Crystals of three elements: densities

The calculations cover 13 crystals of three elements. They were run with r2SCAN in VASP. The table collects the resulting densities. The mean atomic mass is not a calculated result. It follows directly from the formula.

```
crystal,density (g/cm³),mean atomic mass (u)
Zn2AsBr (R-3m),5.782,71.40
Al2BiAs (R3m),5.121,84.47
NbBiO4 (I-4m2),6.343,60.98
ZrHfN2 (P3m1),10.490,74.43
YbPd3Pt2 (Cmmm),13.789,147.08
Ba4Nb2O9 (P-3m1),5.749,58.61
Ti2SiGe3 (Pc),6.156,56.95
InAu4Sn (R3),14.093,170.23
Ti3SiC2 (P6_3/mmc),4.498,32.62
YSc2N3 (P2/m),4.859,36.81
TaNbSi4 (P2),7.380,64.37
NiCu2Sn (Heusler),9.339,76.12
TiNiSb (half-Heusler),7.331,76.11
```

Of all crystals in the table, InAu4Sn has the highest density, at 14.093 g/cm³. The lowest density belongs to Ti3SiC2, at 4.498 g/cm³. The density and the mean atomic mass tend to go together. A higher density mostly comes with a higher mean atomic mass.

Compare TaNbSi4 with Al2BiAs. The density of TaNbSi4 is higher, 7.380 g/cm³ against 5.121 g/cm³. But the mean atomic mass of TaNbSi4 is lower, 64.37 u against 84.47 u. Why is Al2BiAs less dense than TaNbSi4? Not because its atoms are lighter, since they are not. The cause is space: 27.39 Å³ per atom in Al2BiAs, 14.48 Å³ in TaNbSi4. Density divides mean atomic mass by volume per atom. The larger volume wins.